Each row is one of 7 arsenic vacancies. The columns hold the outward shift of the neighbours and maximum shift of a host atom. We calculated them in UPET with PET-OMat-S.

```json
[
  {"crystal": "Al3Ga2SbAs4", "crystal structure": "R3m", "defect": "As vacancy (site 1 of 4), cell of 29 atoms", "mean outward shift of neighbours (Å)": -0.18, "max. shift of a host atom (Å)": 0.5},
  {"crystal": "AlGaAsP", "crystal structure": "Pmm2", "defect": "As vacancy, cell of 31 atoms", "mean outward shift of neighbours (Å)": -0.17, "max. shift of a host atom (Å)": 0.4},
  {"crystal": "AlAs", "crystal structure": "wurtzite", "defect": "As vacancy, cell of 35 atoms", "mean outward shift of neighbours (Å)": -0.17, "max. shift of a host atom (Å)": 0.2},
  {"crystal": "AlGa2InAs4", "crystal structure": "P3m1", "defect": "As vacancy (next to 3 Ga and 1 In), cell of 31 atoms", "mean outward shift of neighbours (Å)": -0.16, "max. shift of a host atom (Å)": 0.9},
  {"crystal": "GaInAsP", "crystal structure": "Cm", "defect": "As vacancy (next to 3 Ga and 1 In), cell of 35 atoms", "mean outward shift of neighbours (Å)": -0.11, "max. shift of a host atom (Å)": 0.7},
  {"crystal": "AlIn4As5", "crystal structure": "R3m", "defect": "As vacancy (site 1 of 5), cell of 29 atoms", "mean outward shift of neighbours (Å)": -0.06, "max. shift of a host atom (Å)": 0.9},
  {"crystal": "AlInAs2", "crystal structure": "R3m", "defect": "As vacancy (next to 3 Al and 1 In), cell of 27 atoms", "mean outward shift of neighbours (Å)": -0.01, "max. shift of a host atom (Å)": 0.9}
]
```

- In most cases a larger outward shift of the neighbours goes with a larger maximum shift of a host atom.
- Compare the As vacancy in AlAs with the As vacancy in Al3Ga2SbAs4. The outward shift of the neighbours is −0.17 Å for the As vacancy in AlAs and −0.18 Å for the As vacancy in Al3Ga2SbAs4. By the tendency, you would expect the opposite of what we find: the maximum shift of a host atom of the As vacancy in AlAs is smaller, 0.2 Å against 0.5 Å.
- The As vacancy in AlInAs2 has the largest outward shift of the neighbours in the table, at −0.01 Å. The As vacancy in Al3Ga2SbAs4 has the smallest outward shift of the neighbours, at −0.18 Å.
- The mean outward shift of the neighbours is −0.09 Å for the 4 crystals that contain indium. It is −0.17 Å for all the others.